**Crystals of space group C2/m compared by densities of states near the Fermi level**

Using CP2K 2026.2 at the PBE level, we have calculated the densities of states near the Fermi level of 8 crystals of space group C2/m, and the table below sets them side by side. Before these calculations were made, the crystal structures had been relaxed with a different method, rev-vdW-DF2. The mean atomic mass in the table is not a result of the calculations but follows directly from the formula.

```
crystal,DOS within 0.2 eV of the Fermi level (states/eV per atom),mean atomic mass (u)
NiPTe3,0.64,94
MnPTe3,0.55,94
SiSeI2,0.44,90
SiSI2,0.44,78
SiSeBr2,0.25,67
MoSnS4,0.40,57
NbSnS4,0.41,57
CoPS3,0.38,37
```

The density of states near the Fermi level is highest for NiPTe3, where it reaches 0.64 states/eV per atom, and lowest for SiSeBr2, where it comes to 0.25 states/eV per atom. We can see a general tendency here: where the mean atomic mass is higher, the density of states near the Fermi level is mostly higher as well. The tendency does not hold for SiSeBr2 and MoSnS4. With a higher mean atomic mass (67 u against 57 u), SiSeBr2 still has a lower density of states near the Fermi level (0.25 states/eV per atom against 0.40 states/eV per atom).